For 9 crystals of three elements, the table gives the mean nearest-neighbour distance, density and formation energy as calculated with revPBE. The calculations were run in VASP. The mean atomic mass column does not come from the calculations but from the chemical formula.

```
crystal	structure	mean nearest-neighbour distance (Å)	mean atomic mass (u)	density (g/cm³)	formation energy (eV/atom)
Ta2RuN3	P-6	2.07	84.2	12.028	-0.2563
Hf3TiN4	Pm-3m	2.25	79.9	11.656	-1.5742
TiMn2Mo	Heusler	2.59	63.4	7.916	-0.1979
Ge2Sn3C	P3m1	2.41	85.6	5.774	0.4221
BaSb2O6	P-31m	2.12	53.0	5.242	-1.7781
YScN2	C2/m	2.31	40.5	5.018	-1.6205
MgZn5S6	P3m1	2.39	45.3	3.545	-0.8537
GeSnO4	C2	1.86	42.6	3.525	-1.3546
Li4BrCl3	Cmmm	2.65	26.8	2.332	-1.6837
```

Ge2Sn3C has the highest formation energy in the table, 0.4221 eV/atom, and BaSb2O6 the lowest, −1.7781 eV/atom. On the whole, the mean atomic mass tends to be higher where the formation energy is higher. This does not hold for YScN2 and BaSb2O6. Although YScN2 has a higher formation energy, −1.6205 eV/atom against −1.7781 eV/atom, its mean atomic mass of 40.5 u is lower than the 53.0 u of BaSb2O6.